Computed formation energy, effective hole mass and effective electron mass for crystals of space group P3m1

Using CP2K 2026.2, PBE+D3(BJ) calculations were carried out for 10 crystals of space group P3m1. The table holds their calculated formation energy, effective hole mass and effective electron mass. Unlike the other columns, the mean atomic mass came from the formula rather than from the calculations.

```
crystal        mean atomic mass (u)  formation energy (eV/atom)  hole mass (mₑ)  electron mass (mₑ)
HgPbSe2                      141.43                       −0.20            0.52               0.141
GaIn3Se4                      91.26                       −0.50            0.12               0.071
AlGa3In4Se6S2                 77.09                       −0.55            0.22               0.121
In4Se3S                       91.03                       −0.52            0.14               0.082
Ga4Se3S                       68.48                       −0.63            0.26               0.133
Ga3InSe4                      79.98                       −0.52            0.17               0.089
Si4SnC5                       29.11                        0.04            0.61               0.404
Ga3InS4                       56.53                       −0.67            0.36               0.176
GaIn3Se3S                     85.39                       −0.54            0.14               0.082
Al3AsP2                       36.30                       −0.56            0.32               0.323
```

The effective hole mass mostly rose with the effective electron mass across the table. Against this, Al3AsP2 had a larger effective electron mass than HgPbSe2 (0.323 mₑ and 0.141 mₑ), while its effective hole mass was smaller (0.32 mₑ and 0.52 mₑ). The mean effective hole mass was 0.19 mₑ for the 6 crystals that contain indium and 0.43 mₑ for all other entries. The effective hole mass was largest for Si4SnC5, with 0.61 mₑ, and smallest for GaIn3Se4, with 0.12 mₑ.